## Calculated band gap, longitudinal speed of sound and density of crystals of space group P6_3/m

Below are 6 crystals of space group P6_3/m with their band gap, longitudinal speed of sound and density. All values come from r2SCAN calculations run in the unnamed plane-wave code.

```
crystal	band gap (eV)	longitudinal speed of sound (km/s)	density (g/cm³)
Nb3Se4	0.000	4.6	6.398
Nb3S4	0.000	5.8	4.946
Nb3Te4	0.000	4.0	7.068
Sn3N4	0.532	5.5	5.874
Ge3N4	2.666	7.7	5.271
Si3N4	4.990	11.6	3.201
```

The longitudinal speed of sound mostly runs against the density. A crystal whose density is higher usually has a lower longitudinal speed of sound. The tendency does not hold for Ge3N4 and Nb3S4. With a density of 5.271 g/cm³ against 4.946 g/cm³, Ge3N4 still has a longitudinal speed of sound of 7.7 km/s, which is higher than the 5.8 km/s of Nb3S4. Averaged over the 3 crystals that contain niobium, the longitudinal speed of sound is 4.8 km/s. For the rest it is 8.3 km/s.